### Maximum atomic spin moment and change in volume per atom of point defects in crystals that contain cobalt

This table holds maximum atomic spin moment and change in volume per atom for 12 point defects in crystals that contain cobalt. The calculations used PBEsol as implemented in VASP.

| crystal | crystal structure | defect | max. spin moment of an atom (μB) | change in volume (%) |
|---|---|---|---|---|
| CoCuO4 | Cmmm | Au-doped, cell of 24 atoms | 1.0 | 3.21 |
| Al2Co | CdI2 type | 25% Ga | 0.5 | 0.21 |
| Mn3Fe3Co2 | P-4m2 | 16.7% Ni | 2.6 | 0.26 |
| CoCuPt | P3m1 | 25% Ag | 1.8 | 3.02 |
| Co3Ni4Pt | P4/mmm | 12.5% Cu | 1.7 | 0.57 |
| Fe9Co7 | Pm-3m | 11.1% Ru | 2.7 | 2.16 |
| InCo3BiS2 | R-3m | Sn-doped, cell of 28 atoms | 0.2 | -0.98 |
| FeCo3Ni3Pt | P-4m2 | Mn-doped, cell of 32 atoms | 3.0 | 0.48 |
| Al3CoNi | R3m | 14.3% Zn | 1.1 | 1.34 |
| Fe5Co4Pt | P4/mmm | 25% Ni | 2.8 | 0.07 |
| ScCo2Sn | Heusler | Lu-doped, cell of 32 atoms | 0.6 | 0.87 |
| Fe2Co3Ni3 | P4mm | 16.7% Zn | 2.6 | 1.34 |

Of all crystals here, Au-doped CoCuO4 has the largest change in volume per atom (3.21 %) and Sn-doped InCo3BiS2 the smallest change in volume per atom (-0.98 %). There is no clear trend between maximum atomic spin moment and change in volume per atom among these crystals.